In this experiment 8 crystals that contain copper were calculated with PBEsol in Quantum ESPRESSO, and their densities of states near the Fermi level are set out below. Geometries were taken from a prior relaxation with LDA. The column of mean atomic mass derives from the formula alone, not from the calculations.

```
crystal   structure  DOS within 0.2 eV of the Fermi level (states/eV per atom)  mean atomic mass (u)
Mg2ZnCu3       R-3m                                                        0.4                    51
CuBSe2         P3m1                                                        0.3                    58
Mg2Cu3Au       R-3m                                                        0.4                    73
GaCuSe2      P4/mmm                                                        0.4                    73
GaCuSe2    I4_1/amd                                                        0.4                    73
InNiCu         P3m1                                                        0.5                    79
InCoCu         P3m1                                                        0.7                    79
InCuAg         P3m1                                                        0.2                    95
```

InCoCu shows the highest density of states near the Fermi level in the table (0.7 states/eV per atom), InCuAg the lowest (0.2 states/eV per atom). Between mean atomic mass and density of states near the Fermi level the table reveals no consistent trend.